**The change in volume per atom, gap between filled and empty levels and distance to the site's neighbours of tantalum-doped crystals**

Here we look at 11 tantalum-doped crystals. For each one, the table gives the change in volume per atom, gap between filled and empty levels and distance to the site's neighbours, calculated with r2SCAN+rVV10 using the unnamed plane-wave code.

```json
[
  {"crystal": "Mo4Te4Se3S", "crystal structure": "P3m1", "defect": "Ta-doped, cell of 48 atoms", "change in volume (%)": 0.495, "gap between filled and empty levels (eV)": 0.03, "mean distance to neighbours (Å)": 2.7537},
  {"crystal": "ZnTe", "crystal structure": "zinc blende", "defect": "Ta-doped, cell of 32 atoms", "change in volume (%)": 1.228, "gap between filled and empty levels (eV)": 0.00, "mean distance to neighbours (Å)": 2.7230},
  {"crystal": "SrTiO3", "crystal structure": "I4/mcm", "defect": "Ta-doped, cell of 40 atoms", "change in volume (%)": 0.044, "gap between filled and empty levels (eV)": 0.00, "mean distance to neighbours (Å)": 2.6332},
  {"crystal": "TiSnSe2S2", "crystal structure": "P3m1", "defect": "Ta-doped, cell of 24 atoms", "change in volume (%)": -0.225, "gap between filled and empty levels (eV)": 0.00, "mean distance to neighbours (Å)": 2.5382},
  {"crystal": "MgGeAs2", "crystal structure": "I-42d", "defect": "Ta-doped, cell of 32 atoms", "change in volume (%)": 0.890, "gap between filled and empty levels (eV)": 0.31, "mean distance to neighbours (Å)": 2.4752},
  {"crystal": "Cu2ZnSnS4", "crystal structure": "I-4", "defect": "Ta-doped, cell of 32 atoms", "change in volume (%)": -0.659, "gap between filled and empty levels (eV)": 0.00, "mean distance to neighbours (Å)": 2.3445},
  {"crystal": "InGaZnO4", "crystal structure": "R3m", "defect": "Ta-doped, cell of 28 atoms", "change in volume (%)": 1.529, "gap between filled and empty levels (eV)": 0.00, "mean distance to neighbours (Å)": 2.0310},
  {"crystal": "NbVO5", "crystal structure": "Cm", "defect": "Ta-doped, cell of 28 atoms", "change in volume (%)": -0.318, "gap between filled and empty levels (eV)": 2.04, "mean distance to neighbours (Å)": 1.9896},
  {"crystal": "Bi2SeO2", "crystal structure": "I4/mmm", "defect": "Ta-doped, cell of 25 atoms", "change in volume (%)": 3.869, "gap between filled and empty levels (eV)": 1.25, "mean distance to neighbours (Å)": 1.9401},
  {"crystal": "TiSi2O6", "crystal structure": "C222", "defect": "Ta-doped, cell of 36 atoms", "change in volume (%)": 0.495, "gap between filled and empty levels (eV)": 1.52, "mean distance to neighbours (Å)": 1.9008},
  {"crystal": "Sr3V2O8", "crystal structure": "R-3m", "defect": "Ta-doped, cell of 26 atoms", "change in volume (%)": 2.987, "gap between filled and empty levels (eV)": 4.13, "mean distance to neighbours (Å)": 1.8336}
]
```

The gap between filled and empty levels and the distance to the site's neighbours tend to move in opposite directions: where the gap between filled and empty levels is larger, the distance to the site's neighbours is mostly smaller. The trend is not followed by Ta-doped Mo4Te4Se3S and Ta-doped TiSnSe2S2. The gap between filled and empty levels of Ta-doped Mo4Te4Se3S is larger (0.03 eV, against 0.00 eV for Ta-doped TiSnSe2S2), while the distance to the site's neighbours of Ta-doped Mo4Te4Se3S, at 2.7537 Å, is larger than the 2.5382 Å of Ta-doped TiSnSe2S2. Ta-doped MgGeAs2 and Ta-doped InGaZnO4 are another exception: Ta-doped MgGeAs2 has the larger gap between filled and empty levels (0.31 eV against 0.00 eV), yet its distance to the site's neighbours is larger than that of Ta-doped InGaZnO4 (2.4752 Å against 2.0310 Å). Averaged over the 6 crystals that contain oxygen, the gap between filled and empty levels is 1.49 eV. Over all the others, it is 0.07 eV.